For 11 crystals that contain tellurium we collect here the volume per atom and bulk modulus, obtained from calculations with Stillinger-Weber in LAMMPS.

| crystal | structure | volume per atom (Å³) | bulk modulus (GPa) |
|---|---|---|---|
| Zn3CdTe2S2 | Cmm2 | 25.3 | 74 |
| Zn4CdTe2Se3 | R3m | 25.8 | 67 |
| CdHg3TeS3 | P3m1 | 26.9 | 58 |
| Cd4TeSeS2 | P3m1 | 27.6 | 53 |
| Zn3HgTe4 | P6_3mc | 29.6 | 51 |
| Hg6TeSe4S | P3m1 | 28.4 | 51 |
| Hg4TeSe2S | P3m1 | 28.6 | 51 |
| CdHgTeS | Pmm2 | 29.1 | 50 |
| Cd8Te4SeS3 | P3m1 | 29.5 | 48 |
| HgCdTe2 | P3m1 | 33.8 | 42 |
| CdHg5Te6 | P31m | 33.7 | 42 |

In this set, no crystal exceeds HgCdTe2 in volume per atom (33.8 Å³), and none falls below Zn3CdTe2S2 (25.3 Å³). Crystals with a larger volume per atom mostly show a lower bulk modulus, even if a few do not follow this pattern.

Compare Zn3HgTe4 with CdHgTeS. Although Zn3HgTe4 has the larger volume per atom (29.6 Å³ versus 29.1 Å³), its bulk modulus of 51 GPa is higher than that of CdHgTeS, which is 50 GPa. Averaged over the 7 crystals that contain mercury, the volume per atom is 30.0 Å³, compared with 27.1 Å³ for the remaining ones.

It should be kept in mind that some of these crystals exist only on paper. The calculations do not show whether each of them can actually be made.